Computed maximum atomic spin moment and density of states near the Fermi level for point defects in crystals that contain nickel

Computed with r2SCAN (VASP): maximum atomic spin moment and density of states near the Fermi level for 14 point defects in crystals that contain nickel.

```
crystal      crystal structure                                                        defect  max. spin moment of an atom (μB)  DOS within 0.4 eV of the Fermi level (states/eV per atom)
Ni                        R-3m                              H interstitial, cell of 28 atoms                               0.8                                                        1.2
Ni7Ag                    Fm-3m  Ag-on-Ni antisite (next to 2 Ag and 10 Ni), cell of 32 atoms                               0.8                                                        1.1
FeNi3               Cu3Au type                                    Re-doped, cell of 32 atoms                               3.2                                                        0.7
Fe3Ni5Pt4                 Pmmm                                                      12.5% Zn                               3.4                                                        0.6
MnFe2Ni9                  Cmmm                                                      11.1% Ag                               3.8                                                        0.6
MnFeNi2                 P4/mmm                                                        25% Cu                               3.7                                                        0.6
MnNi2Sn                Heusler                                                        25% In                               3.9                                                        0.6
AlNi                      P3m1                                                      16.7% Fe                               2.8                                                        0.6
Co2Ni2SiGe                  Pm                                                        25% Au                               1.2                                                        0.6
Li2InNi                  F-43m                                                      12.5% Co                               1.8                                                        0.4
FeCo2NiB4                 Amm2                              N interstitial, cell of 25 atoms                               1.6                                                        0.4
NiPdGe                  P4/nmm                                                        25% Fe                               2.2                                                        0.3
Al6Co3NiRu2               Pmmm                              C interstitial, cell of 25 atoms                               0.8                                                        0.3
CoNi3Si8                I4/mmm                           Co-on-Si antisite, cell of 24 atoms                               1.8                                                        0.3
```

In this set, the maximum atomic spin moment shows no clear trend with the density of states near the Fermi level. Split the table: the 3 crystals that contain manganese average 3.8 μB in maximum atomic spin moment, the others 1.9 μB.